Results for crystals that contain sulfur: effective electron mass and shear modulus

Below are the effective electron mass and shear modulus of 9 crystals that contain sulfur. They were calculated with GPAW 26.7.0, using PBEsol.

| crystal | structure | electron mass (mₑ) | shear modulus (GPa) |
|---|---|---|---|
| Cd2HgS3 | P3m1 | 0.05 | 17.17 |
| Mg2InCuS4 | I-42m | 0.18 | 20.99 |
| ZnHgS2 | P6_3mc | 0.07 | 22.06 |
| CdZnS2 | P-4m2 | 0.14 | 24.44 |
| Ga2In2SeS3 | Pm | 0.23 | 24.92 |
| Ba3GeS4 | Pm-3m | 0.21 | 25.76 |
| GaInS3 | R32 | 0.07 | 28.87 |
| Li2S | antifluorite | 0.39 | 32.88 |
| KYSO | P2/m | 0.49 | 37.85 |

At 0.49 mₑ, KYSO showed the largest effective electron mass of the table. Cd2HgS3 showed the smallest effective electron mass, at 0.05 mₑ. As a tendency, the shear modulus was higher for crystals with a larger effective electron mass. Mg2InCuS4 was an exception when compared with GaInS3. Its effective electron mass was larger, 0.18 mₑ against 0.07 mₑ, and yet its shear modulus was lower, 20.99 GPa against 28.87 GPa.